The work function and density of states near the Fermi level of 18 films that contain titanium follow, all computed in GPAW 26.7.0 with local orbitals with PBE.

```
crystal          crystal structure                     film  work function (eV)  DOS within 0.2 eV of the Fermi level (states/eV per atom)
TiWO4(100)                   I-4m2                    3.9 Å                4.23                                                       0.51
TiS(11-20)                 WC type                    8.2 Å                3.69                                                       0.87
TiNbO4(010)                   Cmmm                    6.8 Å                4.37                                                       0.69
TiVC2(10-10)                  R-3m                    4.3 Å                4.26                                                       0.63
Zr2TiN3(110)                I4/mmm                    6.8 Å                2.53                                                       0.39
TiSnAs2Te2(100)               Imm2                    7.3 Å                4.50                                                       0.36
TiAlCo2(110)                     –   8 Å, Ti at the surface                4.66                                                       0.90
TiVO4(100)                    Cmmm                   13.0 Å                5.75                                                       0.27
TiMoSi4(110)                  F222                    6.1 Å                4.24                                                       0.60
TiTaNbC3(010)                 Imm2                    4.4 Å                3.55                                                       0.44
Hf2TiCN2(001)               I4/mmm                    6.9 Å                2.41                                                       0.30
TiVGe2(100)                   Immm                    3.6 Å                3.72                                                       1.32
TiSi2(001)                    Fddd                    4.3 Å                3.92                                                       0.77
Ti2Nb3C5(001)                    –  11 Å, Ti at the surface                3.95                                                       0.43
TiMoP2(010)                   Imm2                    8.3 Å                4.56                                                       0.68
TiSi(001)                     Pnma                    5.0 Å                4.28                                                       1.25
TiCoSi(100)                   Pnma                   12.2 Å                4.79                                                       0.94
TiTaSi4(010)                  Amm2                    7.1 Å                4.65                                                       0.46
```

The work function and the density of states near the Fermi level show no clear relation here. Compare TiVC2(10-10) and TiSi(001). Their work functions nearly match at 4.26 eV and 4.28 eV, while their densities of states near the Fermi level stand clearly apart at 0.63 states/eV per atom and 1.25 states/eV per atom. Averaged over the 3 crystals that contain oxygen, the work function is 4.78 eV. The others average 3.98 eV.